**Crystals that contain calcium: band gap and formation energy**

Below are band gap and formation energy of 13 crystals that contain calcium. All values were calculated with PBE in GPAW.

| crystal | structure | band gap (eV) | formation energy (eV/atom) |
|---|---|---|---|
| Ca3MgF8 | Pm-3m | 6.38 | -3.74 |
| RbCa2Nb3O10 | P4/mmm | 1.62 | -2.79 |
| Ba2CaCl6 | I4/mmm | 4.67 | -2.43 |
| CaTiCuO4 | I4mm | 0.00 | -2.05 |
| Ca2Mg4Bi3As | Cm | 0.49 | -0.63 |
| CaH2 | P6_3/mmc | 0.68 | -0.50 |
| Ca5Si3 | I4/mcm | 0.00 | -0.49 |
| CaGe2 | CdI2 type | 0.00 | -0.46 |
| CaGa2Sb2 | R-3m | 0.00 | -0.45 |
| Ca2ZnGe | Fmmm | 0.00 | -0.42 |
| Ca2Zn3Si | R-3m | 0.00 | -0.27 |
| Ca2Ag7 | Cmcm | 0.00 | -0.24 |
| CaGa5 | F-43m | 0.00 | -0.19 |

The highest formation energy belongs to CaGa5 (-0.19 eV/atom), the lowest to Ca3MgF8 (-3.74 eV/atom). Where the band gap is larger, the formation energy is usually lower. The trend fails for CaH2 against CaTiCuO4. Band gap: 0.68 eV and 0.00 eV. Formation energy: -0.50 eV/atom and -2.05 eV/atom. So CaH2 has the larger band gap, yet its formation energy is higher.

Band gaps from PBE are usually smaller than measured ones.